Results for crystals of three elements: density and volume per atom

The table lists the density and volume per atom of 13 crystals of three elements, calculated with PBEsol in ABINIT 10.8.3. Values of mean atomic mass follow from each formula and are not outputs of the calculations.

```
crystal          structure  mean atomic mass (u)  density (g/cm³)  volume per atom (Å³)
Ga2SbAs              P-4m2                  84.0              5.5                 25.56
ZrTaC2               P-6m2                  74.0             10.5                 11.73
Mg3ZnSe4                Cm                  56.8              3.7                 25.21
SrZn2P2              P-3m1                  56.1              4.7                 19.86
ZrSnO3    cubic perovskite                  51.6              6.1                 14.07
LiGaGe        half-Heusler                  49.8              4.7                 17.49
TiAlNi2            Heusler                  48.1              6.5                 12.37
LuTi3N4              Pm-3m                  46.8              7.7                 10.15
LiCuS               P4/nmm                  34.2              4.0                 14.04
ScGaO3                 R-3                  32.5              5.0                 10.72
LiNbO3                 R-3                  29.6              4.4                 11.06
Al6TeO12               R-3                  25.3              4.6                  9.14
B3AsO6                  C2                  20.3              3.1                 10.93
```

The mean atomic mass generally follows the volume per atom: a larger volume per atom mostly comes with a higher mean atomic mass. Compare LiGaGe and ZrTaC2: the volume per atom is 17.49 Å³ for LiGaGe and 11.73 Å³ for ZrTaC2, yet the mean atomic mass of LiGaGe, 49.8 u, is lower than that of ZrTaC2, 74.0 u.

The tendency also fails for LiNbO3 relative to LuTi3N4: despite a larger volume per atom (11.06 Å³ against 10.15 Å³), LiNbO3 shows a lower mean atomic mass, namely 29.6 u against 46.8 u. Of all entries, Ga2SbAs has the largest volume per atom, 25.56 Å³, and Al6TeO12 the smallest, 9.14 Å³. In volume per atom, Ga2SbAs and Mg3ZnSe4 are close, at 25.56 Å³ and 25.21 Å³, yet in mean atomic mass they are well apart, at 84.0 u and 56.8 u. The mean volume per atom is 11.18 Å³ among the 5 crystals that contain oxygen and 17.05 Å³ among the others.